Each of the 10 crystals that contain silicon below appears with its estimated Vickers hardness and volume per atom. The values come from calculations with SevenNet-0 in SevenNet 0.13.0.

```
crystal    structure  estimated Vickers hardness (GPa)  volume per atom (Å³)
Si7GeC8          R3m                                18                10.707
Si3Sn3N8          C2                                10                12.511
Si9Ge            I-4                                 7                20.686
Si2Sn2C          R3m                                 2                20.836
Si7Ge4Sn          Cm                                 5                22.559
Si5Ge3Sn2         Cm                                 3                23.940
SiGe8Sn           Cm                                 2                24.460
Si3Ge5Sn2       Imm2                                 3                24.631
Si5Sn7            Cm                                 2                28.850
SiSn3          P-4m2                                 2                31.728
```

A higher estimated Vickers hardness usually goes with a smaller volume per atom, although the trend is not strict. Si3Ge5Sn2 and Si2Sn2C run against this trend: Si3Ge5Sn2 has the higher estimated Vickers hardness (3 GPa against 2 GPa), yet its volume per atom is larger, 24.631 Å³ against 20.836 Å³.